The table below lists the net spin moment per atom, degree of spin polarisation near the Fermi level and formation energy of 11 crystals of space group I4/m. All values were calculated with PBE in GPAW.

```
crystal,net moment per atom (μB),degree of spin polarisation (%),formation energy (eV/atom)
Ca2VSbO6,0.2,100.0,-2.277
Sr2RuSnO6,0.2,99.7,-1.940
Sr2ZrRuO6,0.2,99.0,-2.548
Sr2HfRuO6,0.2,98.9,-2.548
Sc2AlRuO6,0.1,95.3,-2.340
RuSnPb2O6,0.2,95.0,-1.105
La2AlRuO6,0.1,92.4,-2.636
AlRuBi2O6,0.1,88.1,-1.374
Sr2NbRuO6,0.1,86.6,-2.427
Sr2TiMoS6,0.1,29.3,-1.315
CrNi4,0.0,0.4,-0.013
```

Broadly speaking, the net spin moment per atom increases with the degree of spin polarisation near the Fermi level in this set, so that a higher degree of spin polarisation near the Fermi level generally means a larger net spin moment per atom. The trend does not hold for Sc2AlRuO6 and RuSnPb2O6. Although the degree of spin polarisation near the Fermi level of Sc2AlRuO6 is higher (95.3 % compared with 95.0 %), its net spin moment per atom of 0.1 μB is smaller than the 0.2 μB of RuSnPb2O6.

Among these crystals, the degree of spin polarisation near the Fermi level is highest for Ca2VSbO6 and lowest for CrNi4, with values of 100.0 % and 0.4 % respectively. If we separate the 8 crystals that contain ruthenium from the rest, we find an average degree of spin polarisation near the Fermi level of 94.4 % for this group and 43.2 % for the remaining crystals.